For 7 crystals that contain palladium we computed the mean nearest-neighbour distance and density at the r2SCAN+D3(BJ) level in the unnamed plane-wave code. The results are given in the following table. We list the mean atomic mass for reference. It is taken from the formula rather than computed.

| crystal | structure | mean nearest-neighbour distance (Å) | mean atomic mass (u) | density (g/cm³) |
|---|---|---|---|---|
| Pd4Se7S | P3m1 | 2.4775 | 84.2 | 7.20 |
| PdSeS | P3m1 | 2.4486 | 72.5 | 6.54 |
| Ba2ZrPdO6 | Fm-3m | 2.1900 | 56.8 | 6.93 |
| Ta2PdSe5 | Cmcm | 2.5457 | 107.9 | 7.83 |
| AuPd3 | I4/mmm | 2.7838 | 129.1 | 14.04 |
| PdSe2 | Fd-3m | 2.5015 | 88.1 | 6.44 |
| PdS2 | CdI2 type | 2.3921 | 56.8 | 5.42 |

Broadly speaking, the crystals whose mean atomic mass is higher are also the ones whose density is higher. One exception is PdSe2 compared with Ba2ZrPdO6: PdSe2 has the higher mean atomic mass of the two (88.1 u against 56.8 u), yet its density is lower (6.44 g/cm³ against 6.93 g/cm³). The lower density of PdSe2 comes from the space its atoms take up. Its volume per atom is 22.74 Å³, against 13.61 Å³ for Ba2ZrPdO6, which more than offsets the heavier atoms. The 3 crystals that contain sulfur have a mean density of 6.39 g/cm³, compared with 8.81 g/cm³ for the others. The density is highest for AuPd3 (14.04 g/cm³) and lowest for PdS2 (5.42 g/cm³).